The following table collects calculated change in volume per atom, maximum gap near the Fermi level and distance to the site's neighbours for 10 point defects in crystals that contain selenium. We obtain them with PBEsol in VASP.

| crystal | crystal structure | defect | change in volume (%) | max. gap near the Fermi level (eV) | mean distance to neighbours (Å) |
|---|---|---|---|---|---|
| ZnHgSeS | P3m1 | N-doped, cell of 36 atoms | -3.75 | 0.2 | 2.018 |
| Mg8TeSeS6 | Cm | 12.5% Al | -1.09 | 1.2 | 2.362 |
| CdSe | wurtzite | Re-doped, cell of 36 atoms | -0.51 | 0.8 | 2.394 |
| MgCd4Te4Se | Cm | 8.33% Sb | -0.21 | 0.7 | 2.748 |
| VCu3Se4 | P-43m | 25% As | 0.06 | 0.7 | 2.361 |
| Zn8SeS7 | P3m1 | 4.76% Cl | 1.60 | 1.3 | 2.530 |
| MgPbSe2 | R-3m | Sb-doped, cell of 28 atoms | 1.68 | 0.4 | 2.850 |
| Cd3Se2S | P3m1 | 8.33% Br | 1.76 | 0.4 | 2.862 |
| Zn2TeSe | Pm | I-doped, cell of 24 atoms | 2.20 | 0.9 | 2.814 |
| AlGaP2Se8 | C2 | 12.5% Cl | 12.30 | 0.9 | 2.741 |

The smallest distance to the site's neighbours belongs to N-doped ZnHgSeS (2.018 Å), the largest distance to the site's neighbours to Cd3Se2S with 8.33% Br (2.862 Å). When we move to crystals whose distance to the site's neighbours is larger, the change in volume per atom mostly becomes larger too. Sb-doped MgPbSe2 runs against this tendency: its distance to the site's neighbours is larger than that of AlGaP2Se8 with 12.5% Cl (2.850 Å against 2.741 Å), yet its change in volume per atom is smaller (1.68 % against 12.30 %). Compare MgCd4Te4Se with 8.33% Sb and AlGaP2Se8 with 12.5% Cl: the distance to the site's neighbours is 2.748 Å and 2.741 Å, nearly equal, while the change in volume per atom is -0.21 % and 12.30 %.